### Films with (100) faces: surface energy and mean nearest-neighbour distance

Listed below are 8 films with (100) faces together with their surface energy and mean nearest-neighbour distance. All values were calculated with PBE using Quantum ESPRESSO.

| crystal | crystal structure | film | surface energy (J/m²) | mean nearest-neighbour distance (Å) |
|---|---|---|---|---|
| Al2InP3(100) | Cmc2_1 | 6.0 Å | 0.80 | 2.3743 |
| NiPdGe(100) | P4/nmm | 9.1 Å | 1.45 | 2.4103 |
| TiPtSi2(100) | Pmn2_1 | 3.6 Å | 1.42 | 2.4022 |
| SrHfO3(100) | I4/mcm | 5.8 Å | 1.03 | 2.1010 |
| TiSi2(100) | Fddd | 3.6 Å | 1.91 | 2.4600 |
| Al2Ru(100) | I4/mmm | 9.5 Å | 2.45 | 2.5661 |
| NbMo(100) | Cmmm | 11.3 Å | 3.08 | 2.7117 |
| WO2(100) | rutile | 10.0 Å | 1.51 | 1.9447 |

When the crystals are compared by surface energy, those with the higher values are mostly found to have a larger mean nearest-neighbour distance too. WO2(100) and Al2InP3(100) go against this. Although the surface energy of WO2(100) (1.51 J/m²) is higher than that of Al2InP3(100) (0.80 J/m²), a smaller mean nearest-neighbour distance is obtained for WO2(100): 1.9447 Å against 2.3743 Å. Of all crystals in the table, WO2(100) has the smallest mean nearest-neighbour distance (1.9447 Å) and NbMo(100) the largest (2.7117 Å).